## Survey of crystals of space group C222 that contain lead with respect to density, lattice parameter b, lattice parameter c and volume per atom

For 7 crystals of space group C222 that contain lead, the density, lattice parameter b, lattice parameter c and volume per atom were calculated with PBEsol using the unnamed code. The results are collected in the following table.

<table>
<tr><th>crystal</th><th>density (g/cm³)</th><th>b (Å)</th><th>c (Å)</th><th>volume per atom (Å³)</th></tr>
<tr><td>Sn9Pb3O16</td><td>6.62</td><td>12.3098</td><td>6.4527</td><td>17.4</td></tr>
<tr><td>K4AuPd3Pb4</td><td>8.11</td><td>11.6042</td><td>5.6856</td><td>25.6</td></tr>
<tr><td>Na4Au3PdPb4</td><td>9.58</td><td>10.4756</td><td>5.6068</td><td>23.4</td></tr>
<tr><td>TiPb2O6</td><td>4.35</td><td>10.4124</td><td>6.6063</td><td>23.7</td></tr>
<tr><td>Na4AuPd3Pb4</td><td>8.89</td><td>10.3268</td><td>5.6370</td><td>22.4</td></tr>
<tr><td>Cd4AuPd3Pb4</td><td>11.52</td><td>9.6463</td><td>5.6477</td><td>21.6</td></tr>
<tr><td>Li4AuPd3Pb4</td><td>9.33</td><td>9.5440</td><td>5.6086</td><td>20.4</td></tr>
</table>

There is a general tendency for the lattice parameter c to be smaller in crystals with a higher density. Not every pair follows the trend, however. Cd4AuPd3Pb4 has a higher density than Li4AuPd3Pb4, with 11.52 g/cm³ compared with 9.33 g/cm³, but its lattice parameter c of 5.6477 Å is larger than the 5.6086 Å of Li4AuPd3Pb4. Of the crystals in the table, TiPb2O6 has the largest lattice parameter c at 6.6063 Å, and Na4Au3PdPb4 the smallest at 5.6068 Å. Descending one group of the periodic table gives the series Li4AuPd3Pb4 5.6086 Å, Na4AuPd3Pb4 5.6370 Å, K4AuPd3Pb4 5.6856 Å. The lattice parameter c increases steadily along it.